Band gaps of crystals that contain strontium: calculated values

Calculations with G0W0@PBE in VASP gave the band gaps for 9 crystals that contain strontium, which are tabulated below. All calculations used structures previously relaxed with PBEsol. Unlike the other columns, the mean atomic mass was derived from the formula rather than calculated.

<table>
<tr><th>crystal</th><th>structure</th><th>mean atomic mass (u)</th><th>band gap (eV)</th></tr>
<tr><td>Sr2HfPbO6</td><td>Fm-3m</td><td>66</td><td>3.7</td></tr>
<tr><td>Sr2HfTiO6</td><td>Amm2</td><td>50</td><td>4.6</td></tr>
<tr><td>SrO</td><td>P4/nmm</td><td>52</td><td>4.6</td></tr>
<tr><td>SrO2</td><td>I4/mmm</td><td>40</td><td>5.1</td></tr>
<tr><td>SrICl</td><td>half-Heusler</td><td>83</td><td>6.3</td></tr>
<tr><td>SrPbF4</td><td>R-3m</td><td>62</td><td>7.0</td></tr>
<tr><td>CsSrCl3</td><td>Cm</td><td>65</td><td>7.6</td></tr>
<tr><td>SrCl2</td><td>fluorite</td><td>53</td><td>7.7</td></tr>
<tr><td>SrCa3F8</td><td>Pm-3m</td><td>30</td><td>10.5</td></tr>
</table>

The mean atomic mass and the band gap did not follow each other in any evident way. For SrO and SrCl2, the mean atomic mass was almost equal (52 u against 53 u), whereas the band gap differed clearly (4.6 eV against 7.7 eV).